### Crystals of the NiAs type and their calculated densities of states near the Fermi level

The table below lists the densities of states near the Fermi level of 15 crystals of the NiAs type, calculated with PBEsol in Elk 10.4.9. Structural relaxation had been carried out beforehand with PBE, and the resulting structures were used without further change. Unlike the other columns, the mean atomic mass is not calculated but is determined by the formula alone.

```
crystal,mean atomic mass (u),DOS within 0.2 eV of the Fermi level (states/eV per atom)
TiS,40,0.60
InSn,117,0.52
GeSn,96,0.49
GaSn,94,0.44
ZrS,62,0.42
ZrTe,109,0.40
InP,73,0.37
AuSn,158,0.33
MgAu,111,0.30
AgAu,152,0.29
ZnAu,131,0.26
CdTe,120,0.22
NbN,53,0.21
TaN,97,0.17
ScN,29,0.09
```

No clear connection between the density of states near the Fermi level and the mean atomic mass can be discerned in these data. Among the 3 crystals that contain nitrogen, the density of states near the Fermi level averages 0.16 states/eV per atom, whereas the remaining crystals average 0.39 states/eV per atom.